This entry lists 13 oxygen interstitials together with their defect formation energy and maximum gap near the Fermi level, which I obtained from r2SCAN calculations in VASP.

| crystal | crystal structure | defect | defect formation energy (eV) | max. gap near the Fermi level (eV) |
|---|---|---|---|---|
| Si3GeO8 | Cmmm | O interstitial, cell of 25 atoms | 4.798 | 4.728 |
| K2ZrO3 | Pnma | O interstitial, cell of 25 atoms | 0.142 | 4.219 |
| HfTiO4 | Pmc2_1 | O interstitial, cell of 25 atoms | 0.660 | 3.290 |
| SiC | P3m1 | O interstitial, cell of 41 atoms | 1.230 | 1.754 |
| MgZnO2 | R3m | O interstitial, cell of 29 atoms | 1.478 | 2.385 |
| Al2Ga3As4P | R3m | O interstitial, cell of 31 atoms | −2.335 | 1.468 |
| ZrSO | P4/nmm | O interstitial, cell of 25 atoms | −0.225 | 1.474 |
| CsFeS2 | Immm | O interstitial, cell of 33 atoms | −0.712 | 1.083 |
| AlAs | zinc blende | O interstitial, cell of 33 atoms | −1.550 | 1.651 |
| ScGa5N6 | R3 | O interstitial, cell of 25 atoms | 0.752 | 2.368 |
| Hf2GeSnO8 | Immm | O interstitial, cell of 37 atoms | 1.576 | 3.050 |
| KInS2 | R-3m | O interstitial, cell of 29 atoms | −0.931 | 2.264 |
| CaCl2 | fluorite | O interstitial, cell of 25 atoms | 0.885 | 4.701 |

On the whole, the maximum gap near the Fermi level is larger where the defect formation energy is higher. An exception I find is the O interstitial in SiC, whose defect formation energy (1.230 eV) is higher than that of the O interstitial in K2ZrO3 (0.142 eV) while its maximum gap near the Fermi level (1.754 eV) is smaller than that of the O interstitial in K2ZrO3 (4.219 eV). The O interstitial in Hf2GeSnO8 and the O interstitial in CaCl2 likewise break the pattern. Of the two, the O interstitial in Hf2GeSnO8 has the higher defect formation energy, 1.576 eV against 0.885 eV for the O interstitial in CaCl2. Even so, the maximum gap near the Fermi level I obtained for the O interstitial in Hf2GeSnO8, 3.050 eV, is smaller than the 4.701 eV of the O interstitial in CaCl2. In this set the maximum gap near the Fermi level is smallest for the O interstitial in CsFeS2 (1.083 eV) and largest for the O interstitial in Si3GeO8 (4.728 eV). Mean maximum gap near the Fermi level: 1.607 eV over the 3 crystals that contain sulfur, 2.961 eV over the rest. For the defect energies I assume neutral defects and atoms exchanged with the pure elements.